Crystals of space group Imm2 that contain phosphorus compared by volume per atom, density and formation energy

The values of volume per atom, density and formation energy in this table are calculated, not measured. They come from LDA runs in SIESTA for 9 crystals of space group Imm2 that contain phosphorus.

| crystal | volume per atom (Å³) | density (g/cm³) | formation energy (eV/atom) |
|---|---|---|---|
| B4AsPN2 | 12.069 | 3.047 | 0.25 |
| Ga3AsP2 | 20.757 | 4.614 | −0.37 |
| AlIn4Sb3P2 | 29.084 | 5.215 | −0.13 |
| Al2In6Sb2As5P | 27.586 | 5.237 | −0.23 |
| AlB7P8 | 16.331 | 2.227 | 0.21 |
| In7P6N | 23.483 | 5.069 | −0.17 |
| Ga2BP3 | 16.698 | 4.031 | −0.31 |
| Ga3In2Sb3P2 | 26.608 | 5.405 | −0.16 |
| Al4GaP5 | 20.126 | 2.744 | −0.57 |

Of all entries, AlIn4Sb3P2 shows the largest volume per atom (29.084 Å³). The smallest volume per atom belongs to B4AsPN2 (12.069 Å³). In this table, the volume per atom tends to be larger where the density is higher. Ga3In2Sb3P2 and AlIn4Sb3P2 do not fit the tendency. The density is 5.405 g/cm³ for Ga3In2Sb3P2 and 5.215 g/cm³ for AlIn4Sb3P2. The volume per atom is 26.608 Å³ for Ga3In2Sb3P2 and 29.084 Å³ for AlIn4Sb3P2, so the volume per atom of Ga3In2Sb3P2 is smaller. Density equals the mean atomic mass divided by the volume per atom. With mass in u and volume in Å³, multiplying by 1.6605 gives g/cm³.

LDA tends to underestimate volumes slightly. The calculated densities are correspondingly slightly too high.